Listed below are 18 crystals of space group C2/m together with their minimum direct gaps. These values were obtained from calculations with HSE06@PBE performed in GPAW 26.7.0. Structural relaxation had been carried out separately, with r2SCAN, prior to these calculations. The column for the mean atomic mass was determined by the formula of each compound, not by the calculations. These results did not settle which of the crystals could actually be made. Some of them were purely hypothetical.

```
crystal     mean atomic mass (u)  minimum direct gap (eV)
Pb2TeSe                    155.2                      0.9
SiGe4                       63.7                      1.3
TaSeN                       91.3                      1.6
Mg2Bi2O7                    52.6                      1.9
Zn3SiGe2N6                  37.8                      2.3
TaSN                        75.7                      2.6
AlGaS3                      38.6                      2.6
InAlN2                      42.5                      3.0
SrTl2PbI6                  146.5                      3.2
Mg2Sb2O7                    36.7                      4.2
LaCO                        55.6                      4.7
Ba2LaNbO6                   60.2                      5.1
CaH2CClO3                   17.2                      5.3
Mg2As2O7                    28.2                      5.4
Na2LaYO4                    42.2                      5.7
Y2Ge2O7                     39.6                      5.9
Al4GeO8                     23.7                      6.0
Mg2P2O7                     20.2                      7.8
```

Of the crystals in the table, Mg2P2O7 had the largest minimum direct gap, at 7.8 eV, and Pb2TeSe the smallest, at 0.9 eV. The minimum direct gap and the mean atomic mass tended to move in opposite directions: where the minimum direct gap was larger, the mean atomic mass was usually lower. An exception to this tendency was Ba2LaNbO6: its minimum direct gap was larger than that of Zn3SiGe2N6 (5.1 eV against 2.3 eV), yet its mean atomic mass was higher (60.2 u against 37.8 u). A further exception was SrTl2PbI6, which had a larger minimum direct gap than Mg2Bi2O7 (3.2 eV against 1.9 eV), yet its mean atomic mass of 146.5 u was higher than that of Mg2Bi2O7, at 52.6 u.